Each row gives lattice parameter a, Young's modulus, formation energy and bulk modulus for one of 9 crystals of space group R32 that contain nitrogen. The values come from MACE-MPA-0 calculations in MACE 0.3.16.

| crystal | a (Å) | Young's modulus (GPa) | formation energy (eV/atom) | bulk modulus (GPa) |
|---|---|---|---|---|
| Zr3CN | 5.689 | 242 | -1.107 | 185.64 |
| Zr3Hf3C2N2 | 5.638 | 261 | -1.137 | 210.37 |
| Ta3C2N | 5.251 | 266 | -0.501 | 313.14 |
| Hf3CN | 5.606 | 269 | -1.156 | 220.93 |
| Nb3CN2 | 5.178 | 330 | -0.735 | 340.29 |
| Ta2WN3 | 5.042 | 350 | -0.800 | 372.43 |
| Ta2MoN3 | 5.077 | 383 | -0.844 | 390.35 |
| TaW2N3 | 4.940 | 441 | -0.527 | 444.15 |
| TaNb2N3 | 5.142 | 460 | -1.088 | 406.54 |

Zr3CN has the largest lattice parameter a in the table, at 5.689 Å. TaW2N3 has the smallest, at 4.940 Å. A higher bulk modulus tends to go with a smaller lattice parameter a. This is a tendency, not a strict rule.

Compare TaNb2N3 with Ta2WN3. The bulk modulus is 406.54 GPa for TaNb2N3 and 372.43 GPa for Ta2WN3. The lattice parameter a is 5.142 Å for TaNb2N3 and 5.042 Å for Ta2WN3, so TaNb2N3 has the larger lattice parameter a despite its higher bulk modulus. The mean lattice parameter a is 5.090 Å for crystals that contain tantalum, of which there are 5. For the rest it is 5.528 Å.